Crystals of space group P-3m1: band gaps

I computed band gaps for 17 crystals of space group P-3m1 with G0W0@PBE, using VASP. The results are in the table. I relaxed all crystal structures with PBE before these calculations. I took the mean atomic mass from the formula, not from the calculations.

| crystal | mean atomic mass (u) | band gap (eV) |
|---|---|---|
| La2SO2 | 68.4 | 4.989 |
| Na2TiF6 | 23.1 | 8.834 |
| ScAlCu2O4 | 32.9 | 2.979 |
| LaYAl2O6 | 37.8 | 5.053 |
| AlGaCu2O4 | 36.0 | 2.333 |
| Y2O3 | 45.2 | 5.774 |
| Ag2PtF6 | 58.3 | 3.878 |
| Ca2NF | 28.3 | 2.435 |
| SrMg2N2 | 32.8 | 2.580 |
| Na2LiF3 | 18.3 | 10.839 |
| LaAl2BiO6 | 49.8 | 3.298 |
| KAuBr2 | 99.0 | 2.155 |
| YScAl2O6 | 28.4 | 5.607 |
| AlGaAg2O4 | 47.1 | 2.082 |
| Ba2SrO3 | 68.4 | 3.795 |
| Sc2GaN3 | 33.6 | 1.764 |
| Y2SeO2 | 57.8 | 3.597 |

The band gap ranges from 1.764 eV for Sc2GaN3 to 10.839 eV for Na2LiF3. The band gap does not track the mean atomic mass here, as far as I can see.